Calculated formation energy and minimum direct gap of crystals of space group Cm

The table lists formation energy and minimum direct gap for 13 crystals of space group Cm, calculated with LDA in the unnamed code. The calculations say nothing about whether all of these crystals can be prepared. Some are purely hypothetical.

| crystal | formation energy (eV/atom) | minimum direct gap (eV) |
|---|---|---|
| Si7Ge3 | 0.006 | 0.80 |
| GaAlSb2 | −0.126 | 0.40 |
| GaAlAs2 | −0.386 | 0.97 |
| GaAlP2 | −0.502 | 1.63 |
| Zn2HgSeS2 | −0.615 | 0.69 |
| Sc3BiTe5Se | −0.905 | 0.41 |
| Mg2HgSeS2 | −1.015 | 1.50 |
| GaAlN2 | −1.232 | 3.09 |
| Ti2SnPb3O9 | −2.308 | 2.56 |
| HfTi2Pb3O9 | −2.684 | 2.42 |
| NaLaZr2O6 | −3.470 | 3.53 |
| La3LuO6 | −3.722 | 3.87 |
| La2YScO6 | −3.730 | 3.48 |

Crystals with a larger minimum direct gap tend to have a lower formation energy. The tendency does not hold in every case. Compare GaAlAs2 and Sc3BiTe5Se: the former has the larger minimum direct gap (0.97 eV against 0.41 eV), but its formation energy is higher (−0.386 eV/atom against −0.905 eV/atom). Of all entries, La3LuO6 has the largest minimum direct gap, 3.87 eV, and GaAlSb2 the smallest minimum direct gap, 0.40 eV.